Computed mean nearest-neighbour distance and formation energy for crystals that contain boron

For 16 crystals that contain boron, the table gives the mean nearest-neighbour distance and formation energy. The calculations used LDA as implemented in CP2K 2026.2. The mean atomic mass follows directly from the formula and was not calculated.

```
crystal          mean nearest-neighbour distance (Å)  formation energy (eV/atom)  mean atomic mass (u)
BN (NiAs type)                                  1.74                      0.1079                 12.41
AlB3N4 (Imm2)                                   1.49                     -1.1428                 14.43
ScB7N8 (Pmm2)                                   1.49                     -0.9956                 14.54
AlBN2 (P-62m)                                   1.54                     -1.2140                 16.45
AlB2PN2 (P-6m2)                                 1.71                     -0.3326                 17.93
ScB2C2 (P4/mbm)                                 1.69                     -0.4484                 18.12
ScAlB2N4 (Pm)                                   1.64                     -1.3676                 18.70
FeB4 (Pnnm)                                     1.74                     -0.2159                 19.82
AlB3P4 (P-6m2)                                  1.97                      0.4309                 22.91
Al3BP4 (Cc)                                     2.15                     -0.4419                 26.96
B4SbP3 (Amm2)                                   1.97                     -0.1444                 32.24
SnB3 (R-3m)                                     1.88                      0.5684                 37.78
InBN2 (Pmn2_1)                                  1.69                     -0.3614                 38.41
Al3B5As8 (Pm)                                   2.05                      0.1114                 45.90
AlBAs2 (P-6m2)                                  2.18                      0.2374                 46.91
AlBSbAs (Pc)                                    2.23                      0.1668                 58.62
```

There is a tendency for the mean nearest-neighbour distance to increase with the formation energy. For BN and Al3BP4 the order is not as expected. BN has a higher formation energy (0.1079 eV/atom against -0.4419 eV/atom) and a smaller mean nearest-neighbour distance (1.74 Å against 2.15 Å). Although ScB2C2 and Al3BP4 have similar formation energies, -0.4484 eV/atom and -0.4419 eV/atom, their mean nearest-neighbour distances of 1.69 Å and 2.15 Å are clearly different.